### Computed mean nearest-neighbour distance, band gap, electron affinity and surface energy, films with (010) faces

This data set lists the mean nearest-neighbour distance, band gap, electron affinity and surface energy of 13 films with (010) faces. All values were calculated with PBE in VASP.

| crystal | crystal structure | film | mean nearest-neighbour distance (Å) | band gap (eV) | electron affinity (eV) | surface energy (J/m²) |
|---|---|---|---|---|---|---|
| CsRbLu2Se4(010) | C2/m | 4.2 Å | 2.93 | 2.5 | 2.4 | 0.3 |
| GaIn4Sb5(010) | Cm | 7.0 Å | 2.80 | 0.3 | 4.3 | 0.4 |
| ZnCd3Te2Se2(010) | Cm | 4.4 Å | 2.57 | 2.0 | 3.6 | 0.2 |
| Ga2SbAs(010) | Pmc2_1 | 14.6 Å | 2.55 | 0.2 | 4.3 | 0.4 |
| P2Te3(010) | Pnma | 3.8 Å | 2.53 | 1.2 | 3.8 | 0.0 |
| Ga3InAs4(010) | Cm | 8.3 Å | 2.49 | 1.2 | 3.9 | 0.4 |
| As2Te2S(010) | C2/m | 7.7 Å | 2.46 | 0.8 | 4.3 | 0.1 |
| Zn6Se5S(010) | Cm | 18.1 Å | 2.42 | 1.6 | 4.2 | 0.3 |
| AlGa5P6(010) | Cm | 5.8 Å | 2.36 | 0.5 | 5.0 | 0.8 |
| Al2GaP3(010) | Cc | 5.8 Å | 2.35 | 0.5 | 5.1 | 0.9 |
| YScInN3(010) | Imm2 | 9.5 Å | 2.28 | 1.3 | 2.6 | 0.9 |
| B2AsN(010) | C2/m | 5.2 Å | 1.57 | 0.3 | 5.0 | 0.7 |
| AlB2N3(010) | Cm | 6.6 Å | 1.53 | 2.2 | 2.8 | 1.4 |

Of the crystals listed, CsRbLu2Se4(010) has the smallest electron affinity (2.4 eV) and Al2GaP3(010) the largest (5.1 eV). There is a broad tendency for a larger band gap to go with a smaller electron affinity. The trend does not hold for Al2GaP3(010) and Ga2SbAs(010). Although Al2GaP3(010) has the larger band gap of the two (0.5 eV versus 0.2 eV), its electron affinity of 5.1 eV is larger than that of Ga2SbAs(010) (4.3 eV). ZnCd3Te2Se2(010) and YScInN3(010) also run against the trend. At 2.0 eV, the band gap of ZnCd3Te2Se2(010) is larger than that of YScInN3(010), which is 1.3 eV. Even so, ZnCd3Te2Se2(010) has the larger electron affinity: 3.6 eV, compared with 2.6 eV for YScInN3(010). The mean electron affinity is 4.5 eV for the 5 crystals that contain gallium and 3.6 eV for those that do not.